What the table holds is the change in volume per atom and distance to the site's neighbours of 16 point defects in crystals that contain aluminium, and every value comes from a HISS calculation run in the unnamed plane-wave code.

```
crystal     crystal structure                      defect  change in volume (%)  mean distance to neighbours (Å)
Ti2AlN               P6_3/mmc                      25% Si                -1.629                            2.792
Ta4AlC3              P6_3/mmc                    12.5% Ti                -1.409                            2.176
Al5Mo                  P6_322  Mn-doped, cell of 36 atoms                -1.097                            2.725
CaAl8Au4Si               P4mm  Pt-doped, cell of 28 atoms                -0.555                            2.496
AlGaPN                 Pmn2_1                    12.5% Mn                -0.278                            2.020
AlCuPt2                P4/mmm  Si-doped, cell of 32 atoms                -0.259                            2.673
TaAl4Ir5               P4/mmm  Ti-doped, cell of 40 atoms                -0.166                            2.836
Nb2Al3Cu             P6_3/mmc                    16.7% Pd                 0.595                            2.501
AlP                 NiAs type                    6.25% Si                 0.881                            2.565
AlRu                CsCl type  As-doped, cell of 32 atoms                 0.948                            2.745
NbAl3                  I4/mmm  Sn-doped, cell of 36 atoms                 1.252                            2.865
MnAl2Si              P6_3/mmc  Sn-doped, cell of 32 atoms                 1.560                            2.725
Al3Ni2                  P-3m1  Hg-doped, cell of 30 atoms                 1.635                            2.731
AlCo                CsCl type  Pb-doped, cell of 32 atoms                 3.032                            2.509
ZnAl2O4                spinel   S-doped, cell of 28 atoms                 4.689                            2.210
YAlO3                    Pnma  Sn-doped, cell of 40 atoms                 4.950                            2.135
```

Of all the crystals here, Sn-doped YAlO3 gives the largest change in volume per atom, 4.950 %, and Ti2AlN with 25% Si the smallest change in volume per atom, -1.629 %. Here the change in volume per atom doesn't say much about the distance to the site's neighbours, and the two don't line up in any clear way.